Density and mean nearest-neighbour distance of crystals of two elements

The table lists density and mean nearest-neighbour distance for 15 crystals of two elements. All values were calculated with PBEsol in GPAW.

\begin{tabular}{lrrr}
\hline
crystal & structure & density (g/cm³) & mean nearest-neighbour distance (Å) \\
\hline
LaAs & zinc blende & 4.673 & 2.91 \\
Ge2Sn & I4/mmm & 7.036 & 2.89 \\
CoNi & R-3m & 9.339 & 2.45 \\
SiGe3 & P-6m2 & 4.608 & 2.42 \\
CaSi2 & I4\_1/amd & 2.647 & 2.55 \\
W5Te8 & C2/m & 10.750 & 2.67 \\
Ni3N & P6\_322 & 8.293 & 1.86 \\
BiSe & NiAs type & 8.969 & 3.04 \\
NiAg & WC type & 10.155 & 2.68 \\
Mo6C5 & C2/m & 8.694 & 2.07 \\
MoAs & I4\_1md & 8.925 & 2.54 \\
TaN & P-62m & 14.401 & 2.08 \\
MnTe & I-4m2 & 5.269 & 2.65 \\
InF3 & ReO3 type & 4.033 & 2.07 \\
Ga4Ni & I4/mmm & 6.731 & 2.42 \\
\hline
\end{tabular}

In this table, mean nearest-neighbour distance and density show no clear relation. Compare the two ends. BiSe shows the largest mean nearest-neighbour distance, 3.04 Å. Ni3N shows the smallest mean nearest-neighbour distance, 1.86 Å. Compare W5Te8 with MnTe. Their mean nearest-neighbour distance values, 2.67 Å and 2.65 Å, nearly match. Their density values, 10.750 g/cm³ and 5.269 g/cm³, clearly do not.